Using UPET at the PET-MAD-S 1.6+D3(BJ) level, we computed the transverse speed of sound and Poisson's ratio of 15 crystals that contain aluminium. The table collects these results.

| crystal | structure | transverse speed of sound (km/s) | Poisson's ratio |
|---|---|---|---|
| Al2B3As5 | Cm | 4.019 | 0.20 |
| Sc4AlIn3N8 | Cm | 4.758 | 0.23 |
| AlGa3In2As5P | P1 | 2.676 | 0.27 |
| YSc4AlN6 | Pm | 5.527 | 0.19 |
| AlGaIn2Sb4 | Cm | 2.100 | 0.28 |
| AlGa4As5 | I-4 | 2.852 | 0.25 |
| AlGa4As5 | R3m | 2.854 | 0.25 |
| AlGaIn4As6 | Cm | 2.360 | 0.29 |
| AlInS3 | R32 | 3.163 | 0.31 |
| Al2AsP | P-4m2 | 3.747 | 0.26 |
| Al2Ga2InP5 | Cm | 3.498 | 0.26 |
| V2AlBiO8 | P-1 | 2.796 | 0.29 |
| AlInSbAs | P3m1 | 2.281 | 0.30 |
| AlGa4P5 | R3m | 3.602 | 0.25 |
| Al4GaAs5 | Cm | 3.140 | 0.26 |

Crystals with a higher Poisson's ratio mostly have a lower transverse speed of sound, although this is a tendency rather than a strict rule. AlInS3 and AlGa3In2As5P go against this. The Poisson's ratio is higher for AlInS3 (0.31) than for AlGa3In2As5P (0.27), whereas the transverse speed of sound of AlInS3, 3.163 km/s, is higher than that of AlGa3In2As5P, 2.676 km/s. Averaged over the 8 crystals that contain gallium, the transverse speed of sound is 2.885 km/s. For the remaining crystals the average is 3.756 km/s. The transverse speed of sound is highest for YSc4AlN6, at 5.527 km/s, and lowest for AlGaIn2Sb4, at 2.100 km/s.